Lattice parameter a and density of crystals with the rock-salt structure

Listed below are the lattice parameter a and density of 14 crystals with the rock-salt structure, as calculated with BLYP+D4 in the unnamed plane-wave code. The mean atomic mass in the table is not a calculated result. It follows directly from the formula.

```
crystal  mean atomic mass (u)   a (Å)  density (g/cm³)
MnO                     35.47  4.3955             5.55
MnSe                    66.95  5.3218             5.90
LaSb                   130.34  6.5308             6.22
LaSe                   108.94  6.1029             6.37
AgBr                    93.89  5.7888             6.43
SnSb                   120.23  6.1691             6.80
PbS                    119.63  6.1274             6.91
PbTe                   167.40  6.6704             7.49
PbSe                   143.09  6.3306             7.49
LaBi                   173.94  6.6485             7.86
TlF                    111.69  5.7353             7.87
CdO                     64.20  4.7527             7.94
HfN                     96.25  4.5454            13.61
TaC                     96.48  4.4838            14.22
```

Looking at the lattice parameter a column, the values range from 4.3955 Å for MnO up to 6.6704 Å for PbTe. Crystals with a larger lattice parameter a mostly have a higher mean atomic mass as well. MnSe and TaC go against this tendency. With a lattice parameter a of 5.3218 Å, MnSe is above TaC (4.4838 Å), while the mean atomic mass of MnSe, 66.95 u, is lower than that of TaC, 96.48 u. The lattice parameter a increases step by step through the series PbS 6.1274 Å, PbSe 6.3306 Å, PbTe 6.6704 Å. Among the entries, 3 crystals contain lanthanum. Their lattice parameter a averages 6.4274 Å, and that of the other crystals 5.4837 Å.